Crystals that contain zinc: minimum direct gaps

For this comparison I took 16 crystals that contain zinc and calculated their minimum direct gaps with optB88-vdW, using SIESTA. All structures were first relaxed with r2SCAN, and the calculations start from those. No calculation lies behind the mean atomic mass. The formula fixes it.

| crystal | minimum direct gap (eV) | mean atomic mass (u) |
|---|---|---|
| ZnCd5S6 (P3m1) | 1.21 | 68.3 |
| MgZnO2 (Pmc2_1) | 2.28 | 30.4 |
| ZnCd5Te6 (P3m1) | 0.61 | 116.1 |
| Zn2GaIn3O8 (R-3m) | 1.55 | 48.1 |
| Zn3HgTe2Se2 (Pmm2) | 0.36 | 101.2 |
| MgZn4S5 (R3m) | 2.43 | 44.6 |
| Mg2Zn2SeS3 (P3m1) | 2.05 | 44.3 |
| Zn3TeSeS (Imm2) | 1.20 | 72.5 |
| ZnS (wurtzite) | 2.42 | 48.7 |
| ZnCd5Se6 (P3m1) | 0.61 | 91.8 |
| ZnAlGaS4 (I-4) | 3.08 | 41.5 |
| ZnCdTe2 (Cm) | 0.85 | 108.2 |
| ZnCdSnO4 (Pmma) | 0.55 | 51.5 |
| InGaZnO4 (R3m) | 1.32 | 44.8 |
| ZnMoN2 (P6_3/mmc) | 1.59 | 47.3 |
| ZnS (P6_3mc) | 2.35 | 48.7 |

As a rule of thumb, the minimum direct gap and the mean atomic mass pull in opposite directions here: where the minimum direct gap is larger, the mean atomic mass tends to be lower. The tendency does not hold for ZnS (wurtzite) compared with InGaZnO4. Although the minimum direct gap of ZnS (wurtzite) is larger (2.42 eV against 1.32 eV), its mean atomic mass, 48.7 u, is higher than the 44.8 u of InGaZnO4. If I separate the 5 crystals that contain cadmium from the others, their mean minimum direct gap comes to 0.77 eV, compared with 1.88 eV.